### Calculated lattice parameter a and density for crystals of space group P4mm that contain oxygen

Calculated quantities: lattice parameter a and density. Set: 8 crystals of space group P4mm that contain oxygen. Method: SCAN. Program: VASP. The mean atomic mass is not a calculated result. It follows directly from the chemical formula.

```json
[
  {"crystal": "CaTiO3", "a (Å)": 3.835, "mean atomic mass (u)": 27.2, "density (g/cm³)": 3.9},
  {"crystal": "LiNbO3", "a (Å)": 3.926, "mean atomic mass (u)": 29.6, "density (g/cm³)": 3.8},
  {"crystal": "NaNbO3", "a (Å)": 3.941, "mean atomic mass (u)": 32.8, "density (g/cm³)": 4.3},
  {"crystal": "SrTiO3", "a (Å)": 3.903, "mean atomic mass (u)": 36.7, "density (g/cm³)": 5.1},
  {"crystal": "BaTiO3", "a (Å)": 3.984, "mean atomic mass (u)": 46.6, "density (g/cm³)": 6.0},
  {"crystal": "ZrTiSn2O6", "a (Å)": 3.928, "mean atomic mass (u)": 47.3, "density (g/cm³)": 5.8},
  {"crystal": "AgNbO3", "a (Å)": 3.963, "mean atomic mass (u)": 49.8, "density (g/cm³)": 6.4},
  {"crystal": "HfTiPb2O6", "a (Å)": 5.621, "mean atomic mass (u)": 73.7, "density (g/cm³)": 9.2}
]
```

The largest lattice parameter a in the table belongs to HfTiPb2O6 (5.621 Å), the smallest to CaTiO3 (3.835 Å). In general, where the lattice parameter a is larger, the density is higher too. LiNbO3 and CaTiO3 deviate from this tendency. LiNbO3 has the larger lattice parameter a of the two (3.926 Å against 3.835 Å), yet its density is lower than that of CaTiO3 (3.8 g/cm³ against 3.9 g/cm³).